## Calculated band gap, lattice parameter c and formation energy for crystals with the wurtzite structure

The table lists band gap, lattice parameter c and formation energy for 6 crystals with the wurtzite structure, calculated with rVV10 in the unnamed code. The mean atomic mass is not a result of the calculations, but follows directly from the chemical formula.

```
crystal	band gap (eV)	mean atomic mass (u)	c (Å)	formation energy (eV/atom)
GeTe	0.42	100.11	6.3242	0.031
GeSe	0.86	75.80	5.9607	-0.141
SnO	1.23	67.35	5.5686	-1.058
MgO	3.35	20.15	5.1181	-2.847
AlN	4.07	20.49	5.0347	-1.528
BN	5.43	12.41	4.2421	-1.211
```

- On the whole, mean atomic mass and formation energy rise together in this table: where the mean atomic mass is higher, the formation energy is mostly higher too.
- A departure from this pattern is seen for MgO and BN. Their mean atomic masses are 20.15 u and 12.41 u, so MgO has the higher mean atomic mass, but the formation energies are -2.847 eV/atom and -1.211 eV/atom, so the formation energy of MgO is lower.
- For MgO and AlN, the mean atomic mass is nearly equal (20.15 u against 20.49 u), whereas the formation energy differs markedly (-2.847 eV/atom against -1.528 eV/atom).
- The highest formation energy in the table belongs to GeTe (0.031 eV/atom), the lowest to MgO (-2.847 eV/atom).